The 7 crystals of four elements in the table come with their transverse speed of sound, bulk modulus and net spin moment per atom. These are PBEsol results from the unnamed code. The mean atomic mass is not a calculated result. It follows from the formula.

| crystal | structure | transverse speed of sound (km/s) | bulk modulus (GPa) | mean atomic mass (u) | net moment per atom (μB) |
|---|---|---|---|---|---|
| MnFeNi5Pt | Pmmm | 3.15 | 219.9 | 74.9 | 1.2 |
| AlFeNiIr | Pmmm | 2.73 | 216.3 | 83.4 | 0.9 |
| La2MnCoO6 | R-3 | 2.66 | 179.7 | 48.8 | 0.6 |
| Sr4MnCuO6 | C2/m | 2.98 | 95.1 | 47.1 | 0.3 |
| K2Na4MnCl8 | I4/mmm | 2.20 | 20.2 | 33.9 | 0.3 |
| ZrTiV2O8 | P1 | 3.23 | 190.0 | 30.7 | 0.2 |
| TiTaCN | P-6m2 | 3.45 | 281.8 | 63.7 | 0.0 |

In this table, transverse speed of sound and bulk modulus tend to rise together. Compare Sr4MnCuO6 (transverse speed of sound 2.98 km/s, bulk modulus 95.1 GPa) with AlFeNiIr (transverse speed of sound 2.73 km/s, bulk modulus 216.3 GPa). Here the crystal with the higher transverse speed of sound has the lower bulk modulus. Among the entries, 4 contain manganese. Their transverse speed of sound averages 2.75 km/s, while the other crystals average 3.14 km/s. The highest transverse speed of sound in the table belongs to TiTaCN, at 3.45 km/s. The lowest belongs to K2Na4MnCl8, at 2.20 km/s.